Listed here are 10 single layers that contain tellurium with their electron affinity, ionisation energy and band gap. The values were calculated with r2SCAN+rVV10, using VASP. Before these calculations, the structures were relaxed with PBE.

\begin{tabular}{lrrr}
\hline
crystal & electron affinity (eV) & ionisation energy (eV) & band gap (eV) \\
\hline
Ge4Te3Se & 3.44 & 4.375 & 0.939 \\
WMoTe4 & 3.80 & 4.965 & 1.160 \\
Sb2Te3 & 4.32 & 5.237 & 0.912 \\
ScBiSb2Te4Se2 & 4.35 & 5.452 & 1.103 \\
BiSb3Te6 & 4.36 & 5.295 & 0.935 \\
ScSb3Te6 & 4.48 & 5.365 & 0.887 \\
BiSbTe2Se & 4.50 & 5.395 & 0.896 \\
ScSbTe2Se & 4.67 & 5.340 & 0.666 \\
Sc2Te3 & 4.78 & 5.694 & 0.912 \\
Sc3SbTe6 & 4.99 & 5.802 & 0.815 \\
\hline
\end{tabular}

- Of the crystals listed, Sc3SbTe6 has the highest ionisation energy, at 5.802 eV, and Ge4Te3Se the lowest, at 4.375 eV.
- There is a general tendency for the electron affinity to be larger in crystals with a higher ionisation energy.
- One exception is ScBiSb2Te4Se2: its ionisation energy of 5.452 eV is higher than the 5.340 eV of ScSbTe2Se, but its electron affinity, 4.35 eV, is smaller than that of ScSbTe2Se, 4.67 eV.
- Averaged over the 5 crystals that contain scandium, the ionisation energy is 5.531 eV. The remaining crystals average 5.053 eV.